# Calculated electron affinity, band gap and ionisation energy for films with (11-20) faces

Calculated data: electron affinity, band gap and ionisation energy of 14 films with (11-20) faces. Method: PBE. Program: GPAW.

```
crystal          crystal structure                   film  electron affinity (eV)  band gap (eV)  ionisation energy (eV)
BaSnF6(11-20)                  R-3                  3.8 Å                     3.5            5.5                     9.0
NaHClF(11-20)                  R3m                 10.2 Å                     2.1            4.8                     6.9
MgCdS2(11-20)                 P3m1                  4.1 Å                     3.5            2.9                     6.4
GaAlN2(11-20)                 P3m1                  6.3 Å                     3.7            2.2                     5.9
AlAgTe2(11-20)                R-3m                  4.1 Å                     3.4            2.2                     5.6
GaInP2(11-20)                  R3m                  8.1 Å                     3.8            1.5                     5.3
GaAlAs2(11-20)                P3m1                 10.1 Å                     3.9            1.4                     5.3
Sr4HN2F(11-20)                   –  8 Å, H at the surface                     1.5            0.9                     2.4
Ge(11-20)                 P6_3/mmc       12.2 Å, H-capped                     3.6            0.9                     4.4
In2SbAs(11-20)                P3m1                  6.8 Å                     4.2            0.8                     5.0
GaAuTe2(11-20)                 R3m                  9.1 Å                     4.3            0.7                     5.1
CaGaGeH(11-20)                P3m1                 10.4 Å                     3.6            0.5                     4.2
ZnGeAsP(11-20)                 R3m                  8.0 Å                     4.7            0.3                     4.9
CaCd2As2(11-20)              P-3m1                  6.7 Å                     4.2            0.2                     4.4
```

The band gap mostly runs against the electron affinity. A larger electron affinity tends to mean a smaller band gap. Compare GaAlN2(11-20) with Sr4HN2F(11-20). GaAlN2(11-20) has the larger electron affinity (3.7 eV against 1.5 eV), but its band gap is larger (2.2 eV against 0.9 eV). For electron affinity, the top value is 4.7 eV, for ZnGeAsP(11-20). The bottom value is 1.5 eV, for Sr4HN2F(11-20).